### Calculated values: static permittivity, electronic permittivity, Debye temperature and volume per atom of crystals of four elements

Listed here are the static permittivity, electronic permittivity, Debye temperature and volume per atom of 11 crystals of four elements. Each value was computed with PBEsol in VASP.

| crystal | static relative permittivity | electronic relative permittivity | elastic Debye temperature (K) | volume per atom (Å³) |
|---|---|---|---|---|
| YScInN3 (Imm2) | 52.9 | 9.54 | 579.05 | 12.7 |
| Mg2AlCuTe4 (I-42m) | 9.5 | 7.54 | 203.86 | 30.0 |
| MgZnFeH6 (F-43m) | 36.6 | 6.96 | 608.09 | 6.8 |
| ScAl2GaN4 (Pm) | 10.5 | 5.56 | 660.36 | 11.6 |
| TiSi2GeO8 (P-1) | 35.5 | 4.79 | 911.65 | 8.9 |
| Sr2ScTaO6 (Fm-3m) | 147.1 | 4.74 | 557.41 | 13.2 |
| LuGaIn2O6 (P-6m2) | 28.6 | 4.74 | 391.05 | 12.8 |
| LuYV2O8 (I-4m2) | 11.7 | 4.41 | 449.61 | 12.9 |
| Mg4ZrSnO8 (F-43m) | 9.7 | 3.76 | 553.86 | 11.4 |
| KMgHBr2 (Pmmm) | 9.4 | 3.40 | 269.57 | 22.8 |
| Na3P2NO6 (Imm2) | 6.7 | 2.87 | 283.96 | 14.7 |

At 911.65 K, the Debye temperature of TiSi2GeO8 is the highest here. The Debye temperature of Mg2AlCuTe4, 203.86 K, is the lowest. Where the Debye temperature is higher, the volume per atom is mostly smaller. One exception is YScInN3 against Mg4ZrSnO8. YScInN3 has the higher Debye temperature (579.05 K against 553.86 K), but its volume per atom is larger: 12.7 Å³ against 11.4 Å³.